### Calculated minimum direct gaps of crystals that contain sulfur

For 9 crystals that contain sulfur, the minimum direct gaps given here were calculated with PBE+D3, using CP2K 2026.2. Relaxation of the crystal structures had been carried out beforehand with r2SCAN+D3(BJ). While the other quantities are calculated, the mean atomic mass is fixed by the chemical formula.

\begin{tabular}{lrrr}
\hline
crystal & structure & mean atomic mass (u) & minimum direct gap (eV) \\
\hline
Al4Se3S & P3m1 & 47.1 & 2.139 \\
BaS2 & I4/mmm & 67.2 & 1.240 \\
BaS2 & Cmmm & 67.2 & 1.438 \\
BaS2 & Cmce & 67.2 & 2.004 \\
Sn2SeS3 & Cm & 68.8 & 1.255 \\
Al2Ga6Te3Se3S2 & Pm & 72.3 & 0.895 \\
SnSeS & Pm & 76.6 & 0.944 \\
In2SeS & Pm & 85.2 & 0.589 \\
Bi2S3 & Pnma & 102.8 & 1.407 \\
\hline
\end{tabular}

In general, a higher mean atomic mass goes together with a smaller minimum direct gap in this set, although the relation is not strict. The tendency does not hold for Bi2S3 and Al2Ga6Te3Se3S2. With a mean atomic mass of 102.8 u, Bi2S3 exceeds Al2Ga6Te3Se3S2 (72.3 u) in this respect, but its minimum direct gap of 1.407 eV is larger than that of Al2Ga6Te3Se3S2, which is 0.895 eV. With 2.139 eV, Al4Se3S shows the largest minimum direct gap of the set, while In2SeS, with 0.589 eV, shows the smallest.